## Elastic constant C13, volume per atom, elastic constant C33 and Young's modulus of crystals of four elements from calculation

We calculated the elastic constant C13, volume per atom, elastic constant C33 and Young's modulus of 7 crystals of four elements with SevenNet-0+D3(BJ) in SevenNet 0.13.0, and the table collects the results.

\begin{tabular}{lrrrrr}
\hline
crystal & structure & C13 (GPa) & volume per atom (Å³) & C33 (GPa) & Young's modulus (GPa) \\
\hline
ScAl2GaN4 & P-42m & 156.0 & 11.6 & 244.83 & 192 \\
YNbSi2O8 & I-4 & 122.9 & 10.1 & 254.49 & 214 \\
Ba2HfPbO6 & P4/mmm & 66.3 & 15.3 & 265.10 & 200 \\
LuTlAsCl & R3m & 24.9 & 27.4 & 49.94 & 37 \\
K3NaS2O8 & P-3m1 & 15.3 & 14.6 & 77.35 & 53 \\
Ga2In2TeSe3 & P3m1 & 13.4 & 28.4 & 37.77 & 29 \\
Al4TeSeS2 & R3m & 11.2 & 23.9 & 42.08 & 31 \\
\hline
\end{tabular}

Of all entries, Ga2In2TeSe3 has the largest volume per atom (28.4 Å³) and YNbSi2O8 has the smallest (10.1 Å³). A higher Young's modulus tends to go with a smaller volume per atom in this table. The tendency does not hold for Ba2HfPbO6 and ScAl2GaN4. Although Ba2HfPbO6 has the higher Young's modulus, 200 GPa compared with 192 GPa, its volume per atom of 15.3 Å³ is larger than the 11.6 Å³ of ScAl2GaN4. The 3 crystals that contain oxygen have a mean volume per atom of 13.3 Å³, the others one of 22.8 Å³.